Crystals of three elements: volume per atom and band gap

Using PBE+D3(BJ) in the unnamed plane-wave code, I worked out the volume per atom and band gap for 8 crystals of three elements, and these calculated values make up the table below.

| crystal | structure | volume per atom (Å³) | band gap (eV) |
|---|---|---|---|
| As4SeS5 | Cm | 20.893 | 0.79 |
| Zr3Se2S4 | C2/m | 22.710 | 0.45 |
| Re2Se3S | P-3m1 | 18.271 | 0.00 |
| NbMo3Se8 | P-6m2 | 20.060 | 0.00 |
| NbPBr | P-6m2 | 19.357 | 0.00 |
| VSeS | P-3m1 | 17.933 | 0.00 |
| TaAsCl | R3m | 19.301 | 0.00 |
| CuSnO2 | Imma | 16.711 | 0.00 |

Crystals whose band gap is larger mostly turn out to have a larger volume per atom as well. One exception concerns As4SeS5 and Zr3Se2S4. The band gap is larger for As4SeS5 (0.79 eV) than for Zr3Se2S4 (0.45 eV), while the volume per atom of As4SeS5, at 20.893 Å³, is smaller than that of Zr3Se2S4, at 22.710 Å³. Looking at the volume per atom, the two ends of the range are Zr3Se2S4 at 22.710 Å³ and CuSnO2 at 16.711 Å³. As is usual for PBE+D3(BJ), the band gaps obtained are likely to be smaller than measured ones.